We look at 11 crystals of space group P4_2/nmc in this table. The minimum direct gap and volume per atom were calculated with PBEsol, using VASP. Unlike the other columns, the mean atomic mass depends only on the formula.

| crystal | minimum direct gap (eV) | mean atomic mass (u) | volume per atom (Å³) |
|---|---|---|---|
| Zn3P2 | 0.2 | 52 | 17.892 |
| KClO4 | 5.5 | 23 | 16.007 |
| Pb2OF2 | 2.9 | 94 | 18.966 |
| NaBH4 | 6.1 | 6 | 8.767 |
| CsScCl4 | 4.6 | 53 | 37.268 |
| NaClO4 | 5.1 | 20 | 14.124 |
| CsClO4 | 5.7 | 39 | 19.712 |
| SnO2 | 1.0 | 50 | 11.407 |
| Mg3As2 | 1.2 | 45 | 23.686 |
| RbClO4 | 5.6 | 31 | 17.432 |
| CsInCl4 | 3.8 | 65 | 37.644 |

CsInCl4 has the largest volume per atom in the table, at 37.644 Å³. NaBH4 has the smallest volume per atom, at 8.767 Å³. Compare the volume per atom with the mean atomic mass. On the whole, a larger volume per atom comes with a higher mean atomic mass.

Take RbClO4 and SnO2. The volume per atom of RbClO4 is larger, 17.432 Å³ against 11.407 Å³. But its mean atomic mass is lower, 31 u against 50 u. CsScCl4 and Pb2OF2 are another exception. CsScCl4 has the larger volume per atom (37.268 Å³ against 18.966 Å³). Yet its mean atomic mass is lower: 53 u against 94 u. In the series NaClO4 14.124 Å³, KClO4 16.007 Å³, RbClO4 17.432 Å³, CsClO4 19.712 Å³, one element moves down its group. The volume per atom goes up every time.